The following table presents calculated values of the mean nearest-neighbour distance, minimum direct gap and electron affinity for 16 films with (001) faces. The calculations were performed in VASP 6.6.1 with PBEsol.

| crystal | crystal structure | film | mean nearest-neighbour distance (Å) | minimum direct gap (eV) | electron affinity (eV) |
|---|---|---|---|---|---|
| Sc2InN3(001) | Immm | 19.2 Å | 2.19 | 0.4 | 3.318 |
| ZrO2(001) | I4_1/amd | 8.0 Å | 2.07 | 3.4 | 2.729 |
| BaSnPbO4(001) | – | 13 Å, Pb at the surface | 2.23 | 2.8 | 2.832 |
| TeO2(001) | P4_32_12 | 5.6 Å | 1.91 | 1.3 | 4.866 |
| MgF2(001) | Pa-3 | 7.4 Å | 1.94 | 5.5 | 2.638 |
| GeO2(001) | Pbcn | 9.6 Å | 1.80 | 2.4 | 5.252 |
| Ta3In3Te4O8(001) | – | 8 Å, Te at the surface | 2.14 | 0.7 | 4.608 |
| RbCl(001) | rock salt | 9.8 Å | 3.25 | 4.8 | 1.250 |
| CdBiS2Cl(001) | Pnma | 18.8 Å | 2.57 | 1.0 | 4.084 |
| TaSeN(001) | P2_1/c | 5.6 Å | 2.11 | 0.6 | 5.337 |
| PdPtSe4(001) | P2_1/c | 5.9 Å | 2.38 | 1.1 | 4.242 |
| AlGaCu2O4(001) | Pnnm | 4.4 Å | 1.82 | 0.9 | 3.817 |
| Zr2N2O(001) | Pnma | 12.6 Å | 2.10 | 1.2 | 3.841 |
| RuSe2(001) | Pa-3 | 5.9 Å | 2.39 | 0.5 | 4.408 |
| CsCl(001) | rock salt | 10.4 Å | 3.42 | 4.7 | 1.109 |
| BaLaScHfO6(001) | – | 9 Å, Sc at the surface | 2.11 | 3.7 | 2.230 |

The minimum direct gap and the electron affinity tend to move in opposite directions: crystals with a larger minimum direct gap mostly show a smaller electron affinity. Compared with Sc2InN3(001), GeO2(001) has the larger minimum direct gap (2.4 eV against 0.4 eV) and nevertheless the larger electron affinity (5.252 eV against 3.318 eV), contrary to the tendency. A further exception is found for TeO2(001) and AlGaCu2O4(001). Although TeO2(001) has the larger minimum direct gap (1.3 eV against 0.9 eV), its electron affinity of 4.866 eV is larger than that of AlGaCu2O4(001), which is 3.817 eV. The mean electron affinity is 2.148 eV for the 3 crystals that contain chlorine and 3.855 eV for those that do not. The electron affinity ranges from 1.109 eV for CsCl(001) to 5.337 eV for TaSeN(001).